### Results for crystals that contain phosphorus: Fermi velocities

GPAW was used with RPBE to calculate the Fermi velocities of 6 crystals that contain phosphorus. The table gives the results. Before these calculations, the structures had been relaxed with PBEsol. Mean atomic mass depends only on the formula. It is not a result of the calculations.

```
crystal,mean Fermi velocity (×10⁵ m/s),mean atomic mass (u)
Hg2PF (R3m),5.3,112.79
WP (I4_1md),4.8,107.41
MoP (I4_1md),4.0,63.46
NbP (WC type),3.1,61.94
GaInP2 (R-3m),6.9,61.62
CrP2 (P6/mmm),4.0,37.98
```

In Fermi velocity, GaInP2 leads the table with 6.9 ×10⁵ m/s. NbP comes last with 3.1 ×10⁵ m/s. No clear trend links the mean atomic mass to the Fermi velocity in these crystals.